### Maximum shift of a host atom and defect formation energy across point defects in crystals that contain nickel

The maximum shift of a host atom and defect formation energy shown below for 15 point defects in crystals that contain nickel were calculated with MACE-MPA-0, with every run done in MACE 0.3.16.

| crystal | crystal structure | defect | max. shift of a host atom (Å) | defect formation energy (eV) |
|---|---|---|---|---|
| FeNi2Pt | Cmmm | Fe vacancy, cell of 31 atoms | 0.043 | 1.3 |
| LaNi2P2 | I4/mmm | La vacancy, cell of 24 atoms | 0.058 | 4.0 |
| Al2Ni | P-3m1 | Al vacancy, cell of 26 atoms | 0.061 | 0.9 |
| CoNiSi4 | P4/mmm | Si-on-Ni antisite, cell of 24 atoms | 0.080 | 2.9 |
| CoNiB2 | Amm2 | Ni vacancy, cell of 23 atoms | 0.093 | 1.4 |
| Co2NiSi6 | P-3m1 | Si-on-Ni antisite, cell of 36 atoms | 0.093 | 2.9 |
| Li2InNi | F-43m | In-on-Li antisite (next to 4 In and 4 Li), cell of 32 atoms | 0.135 | 0.5 |
| Ta3Ni2Si | Fd-3m | Ta-on-Ni antisite, cell of 24 atoms | 0.145 | 1.3 |
| CoNiSi2 | Pmn2_1 | Ni-on-Si antisite (site 1 of 2), −1.5% biaxial strain in the (100) plane, cell of 32 atoms | 0.152 | 1.9 |
| NiPtSi2 | P4mm | Si vacancy (next to 2 Ni, 4 Pt and 4 Si), cell of 31 atoms | 0.155 | 0.9 |
| HfNi4As2 | P4_2/mnm | Hf-on-Ni antisite, cell of 28 atoms | 0.210 | 0.2 |
| Al3NiCuPt | P4mm | Al-on-Cu antisite, cell of 24 atoms | 0.356 | 1.2 |
| Al6Co3NiRu2 | Pmmm | C interstitial, cell of 25 atoms | 0.374 | 2.4 |
| NiCuPt | half-Heusler | Cu vacancy, cell of 23 atoms | 0.653 | -0.9 |
| NiGe2 | fluorite | C interstitial, cell of 25 atoms | 0.663 | 3.3 |

At the two ends of the defect formation energy range stand the La vacancy in LaNi2P2, at the top with 4.0 eV, and the Cu vacancy in NiCuPt, at the bottom with -0.9 eV. The maximum shift of a host atom and the defect formation energy appear to vary independently here. The Cu vacancy in NiCuPt and the C interstitial in NiGe2 have nearly the same maximum shift of a host atom (0.653 Å and 0.663 Å), but their defect formation energy differs clearly: -0.9 eV against 3.3 eV. Among the crystals that contain platinum, 4 in number, the mean defect formation energy is 0.6 eV, against 2.0 eV among the others. Here the defects carry no charge, and the energies refer to atoms taken from or given to the pure elements.